Collected here are 10 crystals that contain sodium together with their band gap, mean nearest-neighbour distance and density, as calculated in VASP 6.6.1 with r2SCAN+rVV10.

<table>
<tr><th>crystal</th><th>structure</th><th>band gap (eV)</th><th>mean nearest-neighbour distance (Å)</th><th>density (g/cm³)</th></tr>
<tr><td>NaN3</td><td>R-3m</td><td>4.365</td><td>1.4997</td><td>1.9</td></tr>
<tr><td>NaF</td><td>zinc blende</td><td>6.235</td><td>2.1764</td><td>2.2</td></tr>
<tr><td>NaCl</td><td>Cmcm</td><td>5.382</td><td>2.7390</td><td>2.2</td></tr>
<tr><td>NaMgBO3</td><td>C2/c</td><td>4.680</td><td>1.6755</td><td>3.0</td></tr>
<tr><td>NaYS2</td><td>R-3m</td><td>2.644</td><td>2.7785</td><td>3.3</td></tr>
<tr><td>NaInS2</td><td>R-3m</td><td>2.294</td><td>2.6946</td><td>4.1</td></tr>
<tr><td>Na2PtH4</td><td>I4/mmm</td><td>2.505</td><td>1.8780</td><td>4.7</td></tr>
<tr><td>NaBiS2</td><td>I4_1/amd</td><td>1.016</td><td>2.8090</td><td>5.4</td></tr>
<tr><td>NaLiTa2O6</td><td>Amm2</td><td>3.040</td><td>1.9784</td><td>6.6</td></tr>
<tr><td>NaHf2BiO6</td><td>Fm-3m</td><td>1.401</td><td>2.1998</td><td>8.5</td></tr>
</table>

- Of the crystals in the table, NaHf2BiO6 has the highest density, at 8.5 g/cm³, while NaN3 has the lowest, at 1.9 g/cm³.
- Crystals with a larger band gap tend to have a lower density.
- One exception is NaLiTa2O6, which has a larger band gap than NaInS2 (3.040 eV against 2.294 eV) but a higher density (6.6 g/cm³ against 4.1 g/cm³).